## Fermi velocities of crystals that contain nitrogen

The values in the following table are the Fermi velocities of 12 crystals that contain nitrogen. I obtained them from WC calculations carried out in FLEUR. The structures used here had been relaxed beforehand with LDA, not with the method of the calculations themselves. The mean atomic mass in the table is not a result of the calculations. It follows directly from the formula.

| crystal | mean Fermi velocity (×10⁵ m/s) | mean atomic mass (u) |
|---|---|---|
| RuWN2 (Pmm2) | 3.14 | 78.2 |
| TaNbN2 (P3m1) | 3.37 | 75.5 |
| TiMoN2 (P-3m1) | 3.75 | 43.0 |
| Ta2N (R-3m) | 4.33 | 125.3 |
| ZrNbN2 (P-6m2) | 4.41 | 53.0 |
| TaVN2 (P4/mmm) | 5.03 | 65.0 |
| AlWN2 (Pmm2) | 5.38 | 59.7 |
| Hf2CN (P-3m1) | 5.55 | 95.7 |
| ZrHfN2 (P-6m2) | 6.39 | 74.4 |
| TaNbN2 (P4/mmm) | 8.70 | 75.5 |
| TiTaN2 (P4/mmm) | 9.02 | 64.2 |
| HfTaN2 (P4/mmm) | 10.38 | 96.9 |

The Fermi velocity ranges from 3.14 ×10⁵ m/s for RuWN2 to 10.38 ×10⁵ m/s for HfTaN2. Between mean atomic mass and Fermi velocity there is no evident link in these data. Averaged over the 3 crystals that contain hafnium, the Fermi velocity comes to 7.44 ×10⁵ m/s, against 5.24 ×10⁵ m/s for the rest. The mean atomic mass hardly differs between TaNbN2 (P3m1) (75.5 u) and ZrHfN2 (74.4 u), yet the Fermi velocity does: 3.37 ×10⁵ m/s against 6.39 ×10⁵ m/s.